The following table holds the density and volume per atom of 9 crystals that contain selenium. The values come from calculations in the unnamed code with PBE.

```json
[
  {"crystal": "BaSr3H6Se12N2 (P-6)", "density (g/cm³)": 4.140, "volume per atom (Å³)": 23.095},
  {"crystal": "ScTlTeSe (R3m)", "density (g/cm³)": 6.466, "volume per atom (Å³)": 29.268},
  {"crystal": "VSeO5 (Pnma)", "density (g/cm³)": 3.437, "volume per atom (Å³)": 14.486},
  {"crystal": "Zn2TeSe (P3m1)", "density (g/cm³)": 5.280, "volume per atom (Å³)": 26.521},
  {"crystal": "Zn4SeS3 (P3m1)", "density (g/cm³)": 4.318, "volume per atom (Å³)": 20.991},
  {"crystal": "ZnHg3Se3S (R3m)", "density (g/cm³)": 6.999, "volume per atom (Å³)": 27.762},
  {"crystal": "RbHg2AsSe (I-4m2)", "density (g/cm³)": 5.967, "volume per atom (Å³)": 35.653},
  {"crystal": "Hg2TeSe (P-4m2)", "density (g/cm³)": 7.491, "volume per atom (Å³)": 33.680},
  {"crystal": "GeBi2Te3Se (Imm2)", "density (g/cm³)": 6.513, "volume per atom (Å³)": 34.687}
]
```

The density ranges from 3.437 g/cm³ for VSeO5 to 7.491 g/cm³ for Hg2TeSe. The density and the volume per atom tend to rise together: where the density is higher, the volume per atom is mostly larger as well. Compared with RbHg2AsSe, ZnHg3Se3S has a higher density (6.999 g/cm³ against 5.967 g/cm³) but a volume per atom that is smaller (27.762 Å³ against 35.653 Å³). This pair runs against the tendency. Dividing the mean atomic mass (u) by the volume per atom (Å³) and multiplying by 1.6605 gives the density in g/cm³. Splitting the table gives 3 crystals that contain mercury, with a mean density of 6.819 g/cm³. The other crystals average 5.026 g/cm³. PBE usually gives volumes slightly larger than measured, and so densities slightly too low.